## Table of mean nearest-neighbour distance and surface energy for films with (10-10) faces that contain palladium

For 6 films with (10-10) faces that contain palladium, the mean nearest-neighbour distance and surface energy were calculated with EAM in LAMMPS 22 Jul 2025 and collected in the table below.

| crystal | crystal structure | film | mean nearest-neighbour distance (Å) | surface energy (J/m²) |
|---|---|---|---|---|
| Ni2Pd(10-10) | CdI2 type | 6.9 Å | 2.481 | 1.70 |
| Fe3Co3NiPd2(10-10) | P31m | 11.5 Å | 2.495 | 1.90 |
| NiPd(10-10) | R-3m | 3.9 Å | 2.495 | 1.79 |
| Ag2Pd7(10-10) | P-31m | 8.3 Å | 2.688 | 1.53 |
| Pd(10-10) | hcp | 14.4 Å | 2.704 | 1.60 |
| AuPd(10-10) | R-3m | 6.5 Å | 2.706 | 1.38 |

Fe3Co3NiPd2(10-10) showed the highest surface energy in the table (1.90 J/m²), while the lowest surface energy, 1.38 J/m², was found for AuPd(10-10). A higher surface energy mostly went together with a smaller mean nearest-neighbour distance. Compared with Ni2Pd(10-10), Fe3Co3NiPd2(10-10) had a higher surface energy, 1.90 J/m² against 1.70 J/m², but a larger mean nearest-neighbour distance, 2.495 Å against 2.481 Å, contrary to the tendency.